For 10 films with (11-20) faces I computed the surface energy and ionisation energy using r2SCAN as implemented in the unnamed plane-wave code. The values are collected below.

| crystal | crystal structure | film | surface energy (J/m²) | ionisation energy (eV) |
|---|---|---|---|---|
| CdTe(11-20) | wurtzite | 11.7 Å | 0.2 | 5.63 |
| MgCdTe2(11-20) | P3m1 | 11.4 Å | 0.3 | 5.85 |
| ZnSe(11-20) | wurtzite | 8.1 Å | 0.4 | 6.13 |
| RbSrCO3F(11-20) | P-6m2 | 5.3 Å | 0.5 | 5.39 |
| MgTe(11-20) | NiAs type | 6.3 Å | 0.5 | 5.66 |
| In3AsP2(11-20) | P3m1 | 4.3 Å | 0.5 | 5.51 |
| GaIn2As3(11-20) | P3m1 | 8.5 Å | 0.6 | 5.18 |
| MgBe2As2(11-20) | P-3m1 | 7.5 Å | 0.8 | 5.03 |
| CaSiGe(11-20) | R3m | 9.8 Å | 1.0 | 3.25 |
| Si5C3(11-20) | P3m1 | 6.3 Å | 1.5 | 4.79 |

The surface energy ranges from 0.2 J/m² for CdTe(11-20) to 1.5 J/m² for Si5C3(11-20). There is a tendency for the surface energy to be lower in crystals whose ionisation energy is higher, but it does not hold for every pair. ZnSe(11-20) does not fit this: its ionisation energy is higher than that of CdTe(11-20) (6.13 eV against 5.63 eV), yet its surface energy is higher (0.4 J/m² against 0.2 J/m²).